Calculated elastic constant C12 and density for crystals that contain nitrogen

This table holds calculated elastic constant C12 and density for 17 crystals that contain nitrogen. The method was SevenNet-0, and the program was SevenNet. The mean atomic masses are fixed by the formulas and were not calculated. Not all of these crystals are necessarily possible to make, which these calculations cannot show, and some exist only on paper.

| crystal | structure | C12 (GPa) | density (g/cm³) | mean atomic mass (u) |
|---|---|---|---|---|
| CrWMo2N4 | P-3m1 | 292.73 | 10.162 | 60 |
| HfTa2Nb2N5 | I4mm | 290.48 | 11.872 | 80 |
| ZrNbN2 | P4/nmm | 278.54 | 7.362 | 53 |
| Ta5NbN6 | P-6 | 254.22 | 12.906 | 90 |
| ZrHfN2 | P-6m2 | 189.75 | 10.312 | 74 |
| HfMoCN | I-4m2 | 186.49 | 11.025 | 75 |
| YGa4N5 | R-3m | 179.59 | 6.722 | 44 |
| Ti4NbN5 | R-3m | 178.40 | 5.942 | 35 |
| AlN | zinc blende | 167.99 | 3.196 | 20 |
| Hf2GeN4 | R3m | 157.82 | 9.316 | 69 |
| AlN | wurtzite | 147.75 | 3.204 | 20 |
| YAlInN3 | P3m1 | 146.15 | 6.226 | 45 |
| ScAl4GaN6 | P3m1 | 134.80 | 3.713 | 26 |
| YAl4GaN6 | P3m1 | 114.78 | 4.040 | 29 |
| In3TlN4 | P3m1 | 85.30 | 7.560 | 76 |
| Cd2Ge2N3Cl3 | R3 | 84.17 | 4.957 | 52 |
| MgSc2N2F2 | F-43m | 81.58 | 3.120 | 26 |

Of all entries, CrWMo2N4 has the highest elastic constant C12 (292.73 GPa) and MgSc2N2F2 the lowest (81.58 GPa). Elastic constant C12 and density tend to rise together in this table. AlN (zinc blende) and In3TlN4 go against this tendency. The elastic constant C12 of AlN (zinc blende) is 167.99 GPa and that of In3TlN4 is 85.30 GPa, but the density of AlN (zinc blende), 3.196 g/cm³, is lower than that of In3TlN4, 7.560 g/cm³. Density values of 10.162 g/cm³ for CrWMo2N4 and 12.906 g/cm³ for Ta5NbN6 give another exception: the density of CrWMo2N4 is lower, although its elastic constant C12 is higher (292.73 GPa against 254.22 GPa). Split by whether they contain niobium, the crystals give mean elastic constants C12 of 250.41 GPa for the 4 that do and 151.45 GPa for the others.